# Table of band gap, elastic constant C12, refractive index and effective hole mass for a set of crystals that contain fluorine

This report covers 8 crystals that contain fluorine. Their band gap, elastic constant C12, refractive index and effective hole mass were obtained from PBEsol calculations carried out in the unnamed plane-wave code and are given in the following table.

| crystal | structure | band gap (eV) | C12 (GPa) | long-wavelength refractive index | hole mass (mₑ) |
|---|---|---|---|---|---|
| CsP4F13 | I-4 | 4.548 | 7.94 | 1.5 | 3.79 |
| CsSb4F13 | I-4 | 4.569 | 10.18 | 1.7 | 8.14 |
| Ba2CdSe2F2 | P-4m2 | 1.894 | 25.23 | 2.2 | 0.76 |
| BaYSe2F | P4/mmm | 1.451 | 29.65 | 2.4 | 0.43 |
| LaTeF | P6_3mc | 1.455 | 46.12 | 2.6 | 0.88 |
| La2HSe2F | P-6m2 | 1.630 | 64.80 | 2.7 | 0.99 |
| La2HSeSF | P-6m2 | 1.700 | 71.06 | 2.7 | 1.69 |
| La2HS2F | P-6m2 | 1.794 | 78.10 | 2.6 | 1.04 |

The table shows a tendency for refractive index and elastic constant C12 to increase together, though not without exceptions. This does not hold for La2HSe2F and La2HS2F. The refractive index is 2.7 for La2HSe2F and 2.6 for La2HS2F, while the elastic constant C12 is 64.80 GPa and 78.10 GPa, so the elastic constant C12 of La2HSe2F is lower. Of the crystals in the table, La2HS2F has the highest elastic constant C12, at 78.10 GPa, and CsP4F13 the lowest, at 7.94 GPa.